# Films that contain zinc: surface energy and mean nearest-neighbour distance

The table lists surface energy and mean nearest-neighbour distance for 13 films that contain zinc, calculated with PET-OMat-S in UPET.

```
crystal            crystal structure    film  surface energy (J/m²)  mean nearest-neighbour distance (Å)
Ti2ZnSi(110)                    Pmmm   6.8 Å                  1.563                                2.700
MgZnCuO3(11-20)                 P3m1   6.4 Å                  0.893                                1.898
BaZn2P2(100)                  I4/mmm   5.9 Å                  0.749                                2.566
Sr2ZnAsP(100)                 Cmc2_1   4.2 Å                  0.707                                2.626
Mg2Zn2CdS5(11-20)                R3m   5.9 Å                  0.443                                2.355
ZnSiSb2(11-20)                   R3m  10.7 Å                  0.391                                2.587
ZnFeTe2(11-20)                 P-3m1   6.3 Å                  0.376                                2.545
CaZn2Sb2(11-20)                P-3m1   4.4 Å                  0.369                                2.762
MgZn3CdS5(11-20)                 R3m   7.8 Å                  0.368                                2.335
ZnCd2SeS2(100)                 I-4m2   6.1 Å                  0.347                                2.457
Zn3SeS2(11-20)                  P3m1   7.7 Å                  0.345                                2.324
ZnNiTe2(10-10)                 P-3m1  11.0 Å                  0.179                                2.659
ZnBi(001)                       Pbca   4.2 Å                  0.164                                2.653
```

At the top of the mean nearest-neighbour distance range is CaZn2Sb2(11-20) with 2.762 Å. At the bottom is MgZnCuO3(11-20) with 1.898 Å. Surface energy and mean nearest-neighbour distance show no clear relation in this table.